The table below lists 9 films that contain nitrogen with their band gap, mean nearest-neighbour distance and work function. All values were calculated with r2SCAN+D3(BJ) in the unnamed plane-wave code.

| crystal | crystal structure | film | band gap (eV) | mean nearest-neighbour distance (Å) | work function (eV) |
|---|---|---|---|---|---|
| TiMoN(110) | I4_1md | 4.4 Å | 0.0 | 1.95 | 3.6 |
| ScInN2(10-10) | R-3m | 4.7 Å | 0.0 | 2.10 | 3.7 |
| Ti6NO2(11-20) | P-31m | 5.1 Å | 0.0 | 2.00 | 3.5 |
| CdCN2(10-10) | R-3m | 4.1 Å | 0.0 | 1.47 | 5.4 |
| NbN(11-20) | NiAs type | 7.5 Å | 0.0 | 2.10 | 3.9 |
| Sr2N(11-20) | R-3m | 5.7 Å | 0.0 | 2.38 | 2.3 |
| Hf4N3(100) | I4/mmm | 11.2 Å | 0.0 | 2.21 | 2.8 |
| Sc2VN3(10-10) | P-3m1 | 13.3 Å | 0.0 | 2.07 | 2.9 |
| Sc4InN5(100) | C2/m | 13.8 Å | 0.0 | 2.13 | 3.3 |

On the whole, a larger mean nearest-neighbour distance tends to come with a smaller work function. This does not hold for NbN(11-20) and Ti6NO2(11-20). The mean nearest-neighbour distance of NbN(11-20) is larger (2.10 Å against 2.00 Å), but its work function of 3.9 eV is larger than the 3.5 eV of Ti6NO2(11-20). Of all crystals here, CdCN2(10-10) comes out with the smallest mean nearest-neighbour distance, 1.47 Å. At the other end is Sr2N(11-20), with 2.38 Å.